## Density of states near the Fermi level and net spin moment per atom of crystals that contain ruthenium

The following table contains calculated values of the density of states near the Fermi level and net spin moment per atom for 12 crystals that contain ruthenium. The calculations were carried out in VASP with r2SCAN. All calculations were performed on structures previously relaxed with PBEsol.

| crystal | structure | DOS within 0.2 eV of the Fermi level (states/eV per atom) | net moment per atom (μB) |
|---|---|---|---|
| TiRuPb2O6 | I4/m | 0.230 | 0.2 |
| Sr2NbRuO6 | C2/m | 0.297 | 0.1 |
| AlCoPtRu2 | I4mm | 0.994 | 0.7 |
| Ru4SiGe | P-6m2 | 0.897 | 0.4 |
| SrRu2PbO6 | I-42m | 0.286 | 0.4 |
| Ti3Ru5 | Im-3m | 0.715 | 0.3 |
| SrCaTaRuO6 | F-43m | 0.281 | 0.1 |
| Sr2HfRuO6 | I4/m | 0.265 | 0.2 |
| CoNiPtRu3 | P4mm | 1.147 | 0.5 |
| CoRu2 | Fmmm | 1.122 | 1.3 |
| FeRuTeC | Pmn2_1 | 0.610 | 0.0 |
| Mn3In2Ru3C2 | P-4m2 | 0.743 | 0.9 |

The lowest density of states near the Fermi level is obtained for TiRuPb2O6, with 0.230 states/eV per atom, and the highest for CoNiPtRu3, with 1.147 states/eV per atom. For most entries, a larger net spin moment per atom is accompanied by a higher density of states near the Fermi level. This does not hold for TiRuPb2O6 and FeRuTeC. The net spin moment per atom of TiRuPb2O6 is larger (0.2 μB against 0.0 μB), but its density of states near the Fermi level is lower (0.230 states/eV per atom against 0.610 states/eV per atom). Similarly, the tendency is not reproduced in the comparison of Sr2HfRuO6 with Sr2NbRuO6. Of the two, Sr2HfRuO6 has the larger net spin moment per atom (0.2 μB, compared with 0.1 μB for Sr2NbRuO6), while its density of states near the Fermi level (0.265 states/eV per atom) is lower than that of Sr2NbRuO6 (0.297 states/eV per atom).